**Crystals of space group Pm that contain nitrogen: band gaps**

We calculate the band gaps of 7 crystals of space group Pm that contain nitrogen with PBEsol, using FLEUR MaX-R8.1, and collect the results below. The mean atomic mass column reflects the formula of each crystal, not a computed value.

| crystal | band gap (eV) | mean atomic mass (u) |
|---|---|---|
| YScGa2N4 | 1.704 | 41 |
| Zr4Nb2CN5 | 0.000 | 53 |
| YSc4AlIn2N8 | 0.843 | 40 |
| Y3Sc2InN6 | 0.506 | 46 |
| YSc4In3N8 | 1.142 | 45 |
| ScGa2InN4 | 1.331 | 44 |
| TaNbCN | 0.000 | 75 |

The mean band gap is 1.049 eV over the 4 crystals that contain yttrium and 0.444 eV over the others. A higher mean atomic mass usually goes with a smaller band gap in this set. One exception is ScGa2InN4 compared with YSc4AlIn2N8. Its mean atomic mass is higher (44 u against 40 u), while its band gap is larger (1.331 eV against 0.843 eV).